### Calculated mean nearest-neighbour distance and surface energy of films that contain aluminium

The mean nearest-neighbour distance and surface energy given here for 12 films that contain aluminium are calculated values (SevenNet-l3i5, SevenNet).

```
crystal             crystal structure    film  mean nearest-neighbour distance (Å)  surface energy (J/m²)
Al2Ga2PN3(110)                   Fmm2   7.2 Å                                1.899                   1.38
Al2Ga(100)                       C2/m  21.1 Å                                2.811                   0.41
AlCo2Pt(110)                     Pmmm   4.3 Å                                2.449                   1.90
Al4CoIr2(0001)                   R-3m  13.3 Å                                2.499                   1.14
ScAlMgO4(11-20)                   R3m   8.2 Å                                1.912                   1.20
ScAlO3(11-20)                     R-3   5.0 Å                                1.872                   1.30
Al2Ga3As3P2(11-20)                R3m   8.0 Å                                2.403                   0.66
AlInBSb3(010)                      Cm   6.2 Å                                2.392                   0.36
GaAlAs2(11-20)                   P3m1   8.0 Å                                2.447                   0.57
AlGaTeO6(100)                 P-42_1m   9.1 Å                                1.901                   1.10
AlB2Sb2As(11-20)                 P3m1   5.7 Å                                2.105                   0.63
TaAlCo2(110)                  Heusler   6.2 Å                                2.480                   1.85
```

AlCo2Pt(110) has the highest surface energy of all entries, 1.90 J/m², while AlInBSb3(010) has the lowest surface energy, 0.36 J/m². In this set of crystals, the surface energy does not follow the mean nearest-neighbour distance in any clear way. The mean surface energy is 1.63 J/m² over the 3 entries that contain cobalt and 0.85 J/m² over all other entries.